The table lists volumes per atom for 13 crystals that contain mercury, calculated with PBEsol in VASP 6.6.1. Mean atomic masses are fixed by the formulas and need no calculation.

\begin{tabular}{lrr}
\hline
crystal & volume per atom (Å³) & mean atomic mass (u) \\
\hline
MgHg3O4 (P3m1) & 15.88 & 86.3 \\
HgPb5TeSe5 (P3m1) & 34.81 & 146.6 \\
MgCd4HgSe3S3 (Cm) & 26.23 & 84.0 \\
CuHg3S4 (Pmm2) & 22.86 & 99.2 \\
AlCu5Hg2 (Fmmm) & 13.96 & 93.2 \\
BeHg3TeS3 (Pmm2) & 20.44 & 104.3 \\
Cd3Hg3Te3SeS2 (Cm) & 30.26 & 122.1 \\
Mn3HgSeS3 (Pm) & 22.97 & 67.6 \\
MgCdHg2SeS3 (Pm) & 25.40 & 89.1 \\
ZnHgS2 (P-6m2) & 22.42 & 82.5 \\
MgHgSi2O6 (R3) & 9.89 & 37.7 \\
CdHg2Te2Se (Imm2) & 32.48 & 141.3 \\
ZnHg2PbTe4 (R3m) & 35.30 & 148.0 \\
\hline
\end{tabular}

Volume per atom ranges from 9.89 Å³ for MgHgSi2O6 to 35.30 Å³ for ZnHg2PbTe4. By and large, the crystals with the higher mean atomic mass are also those with the larger volume per atom. Compare AlCu5Hg2 with Mn3HgSeS3. With 93.2 u, AlCu5Hg2 has the higher mean atomic mass (against 67.6 u), yet its volume per atom of 13.96 Å³ is smaller than the 22.97 Å³ of Mn3HgSeS3.